## Crystals of two elements: minimum direct gaps

The following 14 crystals of two elements were calculated with HSE06 in the unnamed plane-wave code, and the table reports their minimum direct gaps. The crystal structures used here had previously been relaxed with PBE. The mean atomic mass given in the table is derived from the composition alone.

```
crystal,structure,mean atomic mass (u),minimum direct gap (eV)
HfO2,P4_2/mnm,70,5.55
SrO2,I4/mmm,40,4.76
SiC11,Cm,13,3.57
MgSe,rock salt,52,3.41
PbI2,rutile,154,2.90
SnO2,C2/m,50,2.47
ScN,P6_3/mmc,29,2.33
ScN,rock salt,29,2.03
ZrC,R3m,52,1.44
YbSe,rock salt,126,1.37
Si5Ge,Amm2,36,1.15
YbS,rock salt,103,1.10
Si3Ge,C2/m,39,1.01
YbO,rock salt,95,0.63
```

Comparing the mean atomic mass with the minimum direct gap across the table reveals no consistent pattern.